The formation energy and volume per atom of crystals of space group R-3 that contain tin

This table gives the formation energy and volume per atom of 9 crystals of space group R-3 that contain tin. The figures were calculated, using r2SCAN within the unnamed code.

| crystal | formation energy (eV/atom) | volume per atom (Å³) |
|---|---|---|
| MoSnH2O6 | -1.38 | 8.82 |
| ZnSnF6 | -2.69 | 13.28 |
| SnSb7 | 0.14 | 30.20 |
| CuAu5Sn6 | -0.11 | 22.29 |
| NiAu5Sn6 | -0.13 | 21.88 |
| Ni5AuSn6 | -0.19 | 17.89 |
| CuAg4AuSn6 | 0.06 | 22.32 |
| CuAg5Sn6 | 0.09 | 22.45 |
| CuAg3Au2Sn6 | -0.01 | 22.45 |

As a general trend, a crystal with a larger volume per atom tends to have a higher formation energy too. One case running against this is ZnSnF6, whose volume per atom (13.28 Å³) exceeds that of MoSnH2O6 (8.82 Å³) while its formation energy (-2.69 eV/atom) is lower than that of MoSnH2O6 (-1.38 eV/atom).